Entropy at 298 K, linear thermal expansion coefficient at 300 K, elastic constant C44 and mean nearest-neighbour distance of crystals of space group Pm-3m that contain carbon

This table gives entropy at 298 K, linear thermal expansion coefficient at 300 K, elastic constant C44 and mean nearest-neighbour distance for 11 crystals of space group Pm-3m that contain carbon. The values are not measured. They were calculated with PET-OMAD-S, using UPET.

```
crystal  entropy at 298 K (J/(K·mol of atoms))  linear thermal expansion at 300 K (×10⁻⁶/K)  C44 (GPa)  mean nearest-neighbour distance (Å)
HfTa3C4                                  21.39                                         5.56     116.63                                 2.24
Ti4C3N                                   13.00                                         5.57     143.19                                 2.13
Ti3AlC                                   20.82                                         5.83      76.86                                 2.24
Zr4C3N                                   17.18                                         6.23     127.89                                 2.32
Ti4CN3                                   13.76                                         6.29     155.44                                 2.11
Hf4C3N                                   20.66                                         6.31     143.66                                 2.29
Ti3InC                                   24.32                                         7.50      66.37                                 2.27
Sc3AlC                                   23.71                                         7.78      76.65                                 2.42
Y3SnC                                    32.63                                         8.68      58.64                                 2.62
Lu3InC                                   38.21                                         8.70      58.26                                 2.56
Lu3PbC                                   39.81                                         9.18      51.46                                 2.56
```

- Crystals with a larger linear thermal expansion coefficient at 300 K mostly have a larger mean nearest-neighbour distance as well. This is a tendency, not a strict rule.
- Compare Ti4CN3 and HfTa3C4. Ti4CN3 has the larger linear thermal expansion coefficient at 300 K, 6.29 ×10⁻⁶/K against 5.56 ×10⁻⁶/K. Its mean nearest-neighbour distance, however, is smaller: 2.11 Å against 2.24 Å.
- Likewise, Ti3InC does not follow the tendency when set against Zr4C3N. With 7.50 ×10⁻⁶/K, Ti3InC has the larger linear thermal expansion coefficient at 300 K, while Zr4C3N has 6.23 ×10⁻⁶/K. The mean nearest-neighbour distance of Ti3InC, however, is smaller: 2.27 Å, where Zr4C3N has 2.32 Å.
- The mean nearest-neighbour distance is largest for Y3SnC, at 2.62 Å, and smallest for Ti4CN3, at 2.11 Å.
- Consider the series Ti4C3N 2.13 Å, Zr4C3N 2.32 Å, Hf4C3N 2.29 Å. One element is replaced by the next one down the same group, but the mean nearest-neighbour distance does not change in one direction only.